## Crystals of two elements: density and mean nearest-neighbour distance

We calculated the density and mean nearest-neighbour distance of 11 crystals of two elements with PET-OMat-S in UPET 0.3.1, and the table summarizes the results. Keep in mind that the mean atomic mass is taken from the formula and is not an outcome of the calculations.

| crystal | mean atomic mass (u) | density (g/cm³) | mean nearest-neighbour distance (Å) |
|---|---|---|---|
| WSi2 (P4/mmm) | 80 | 8.27 | 2.425 |
| NaCl (P6_3/mmc) | 29 | 1.73 | 2.758 |
| AlCu (P3m1) | 45 | 5.49 | 2.575 |
| KC (I4_1/acd) | 26 | 1.58 | 2.146 |
| SiSn (Pmma) | 73 | 4.40 | 2.540 |
| CaMg2 (P6_3/mmc) | 30 | 1.74 | 3.255 |
| Re3B (Cmcm) | 142 | 18.78 | 2.249 |
| Co6Ag (P-3m1) | 66 | 9.19 | 2.461 |
| HfAl (Cmcm) | 103 | 8.96 | 2.761 |
| GaAg (CsCl type) | 89 | 8.27 | 2.850 |
| SiSn (CsCl type) | 73 | 5.66 | 3.035 |

The density and the mean atomic mass tend to go together in this table: a higher density usually comes with a higher mean atomic mass. Compare Co6Ag with WSi2. Although Co6Ag has the higher density (9.19 g/cm³ versus 8.27 g/cm³), its mean atomic mass of 66 u is lower than the 80 u of WSi2. Density is mean atomic mass over volume per atom. For WSi2 the mean atomic mass is higher than for Co6Ag, but the volume per atom is larger too, 16.1 Å³ against 11.9 Å³, and this is what makes WSi2 the less dense crystal. The density is highest for Re3B (18.78 g/cm³) and lowest for KC (1.58 g/cm³).